Here I have collected surface energy and mean nearest-neighbour distance for 10 films that contain tungsten. All values were calculated with PET-OMAD-S, using UPET 0.3.1.

```json
[
  {"crystal": "Ta8W(100)", "crystal structure": "I4/mmm", "film": "4.9 Å", "surface energy (J/m²)": 2.7, "mean nearest-neighbour distance (Å)": 2.71},
  {"crystal": "WMoSi4(100)", "crystal structure": "C2/m", "film": "8.1 Å", "surface energy (J/m²)": 2.5, "mean nearest-neighbour distance (Å)": 2.55},
  {"crystal": "W2MoSi4Ge2(010)", "crystal structure": "Imm2", "film": "14.7 Å", "surface energy (J/m²)": 2.4, "mean nearest-neighbour distance (Å)": 2.58},
  {"crystal": "WMoN2(100)", "crystal structure": "Pmm2", "film": "10.0 Å", "surface energy (J/m²)": 2.0, "mean nearest-neighbour distance (Å)": 2.12},
  {"crystal": "WMo3Si8(010)", "crystal structure": "Immm", "film": "11.8 Å", "surface energy (J/m²)": 2.4, "mean nearest-neighbour distance (Å)": 2.55},
  {"crystal": "NbW2(100)", "crystal structure": "I4/mmm", "film": "6.4 Å", "surface energy (J/m²)": 3.6, "mean nearest-neighbour distance (Å)": 2.61},
  {"crystal": "WPb2(0001)", "crystal structure": "P6_222", "film": "10.2 Å", "surface energy (J/m²)": 0.5, "mean nearest-neighbour distance (Å)": 2.84},
  {"crystal": "TaW(010)", "crystal structure": "Cmmm", "film": "9.2 Å", "surface energy (J/m²)": 3.0, "mean nearest-neighbour distance (Å)": 2.71},
  {"crystal": "NbW(010)", "crystal structure": "Cmme", "film": "6.8 Å", "surface energy (J/m²)": 2.8, "mean nearest-neighbour distance (Å)": 2.71},
  {"crystal": "W3Mo2(100)", "crystal structure": "C2/m", "film": "7.0 Å", "surface energy (J/m²)": 3.7, "mean nearest-neighbour distance (Å)": 2.63}
]
```

Surface energy and mean nearest-neighbour distance do not appear to be connected in any clear way here. Of all entries, WPb2(0001) shows the largest mean nearest-neighbour distance (2.84 Å) and WMoN2(100) the smallest (2.12 Å).